## Results for crystals of space group Fm-3m: bulk modulus and density

The values below were calculated, not measured. They cover bulk modulus and density for 13 crystals of space group Fm-3m and were obtained with HSE06 in the unnamed code.

| crystal | bulk modulus (GPa) | density (g/cm³) |
|---|---|---|
| CaMnF6 | 61 | 2.6 |
| SrMnF6 | 52 | 2.8 |
| Mg2Sc6O | 65 | 2.9 |
| MgMnF6 | 84 | 3.0 |
| BaMnF6 | 44 | 3.0 |
| Ti6AlSnC2 | 170 | 5.2 |
| KBaTa2O6 | 206 | 8.0 |
| In2Ni6C | 168 | 9.3 |
| VMo3 | 272 | 9.5 |
| InAg7 | 87 | 9.9 |
| NbMo3 | 264 | 10.0 |
| TiPd7 | 184 | 11.1 |
| Pt7Sn | 248 | 19.7 |

The highest bulk modulus was found for VMo3, at 272 GPa. The lowest bulk modulus was that of BaMnF6, at 44 GPa. In most pairs of crystals, the one with the higher bulk modulus also had the higher density. Against this tendency, KBaTa2O6 had a higher bulk modulus than InAg7 (206 GPa and 87 GPa) but a lower density (8.0 g/cm³ and 9.9 g/cm³). Of the crystals listed, 4 contain fluorine. Their mean bulk modulus was 60 GPa, that of the others 185 GPa.